### Crystals of four elements: band gaps

For 15 crystals of four elements I computed the band gaps with HSE06@PBE in GPAW, and the results are collected in the table below. Before these calculations, all structures had been relaxed with PBEsol. Unlike the other columns, the mean atomic mass is simply worked out from the formula. Keep in mind that this kind of calculation says nothing about whether every one of these crystals can be made. Some are known only on paper.

\begin{tabular}{lrrr}
\hline
crystal & structure & mean atomic mass (u) & band gap (eV) \\
\hline
Rb2CdSe2O6 & R-3m & 48.8 & 5.455 \\
LiCdPO4 & Pnma & 30.6 & 5.131 \\
BaZnC2O6 & R-3m & 32.3 & 5.078 \\
Ca2ZrSnO6 & Amm2 & 38.6 & 4.970 \\
Ca2ZrSnO6 & P4/mmm & 38.6 & 4.543 \\
In2SiGeO7 & Cm & 40.2 & 4.240 \\
Cs2BiSbO4 & P1 & 82.6 & 3.233 \\
NaIBr2O2 & Cmcm & 56.9 & 2.993 \\
BaSrSn2O4 & P2\_1 & 65.8 & 2.433 \\
AlGa3In2N6 & P31m & 45.8 & 2.395 \\
AlGaInP3 & C222\_1 & 50.7 & 2.236 \\
Mg3Cd3Te5Se & Cm & 93.9 & 2.224 \\
MgZn2CdSe4 & P3m1 & 72.9 & 1.967 \\
YGaIn4N6 & P-3m1 & 58.5 & 1.521 \\
RbAu3PI & P3m1 & 139.0 & 0.518 \\
\hline
\end{tabular}

Rb2CdSe2O6 has the largest band gap in the table at 5.455 eV, while RbAu3PI has the smallest at 0.518 eV. The mean atomic mass and the band gap broadly run against each other here: where the first is higher, the second is usually smaller.

This does not hold for Cs2BiSbO4 and AlGaInP3: the mean atomic mass of Cs2BiSbO4 is higher (82.6 u compared with 50.7 u), but its band gap is larger, 3.233 eV against 2.236 eV. The mean band gap is 4.231 eV over the 9 crystals that contain oxygen and 1.810 eV over the others.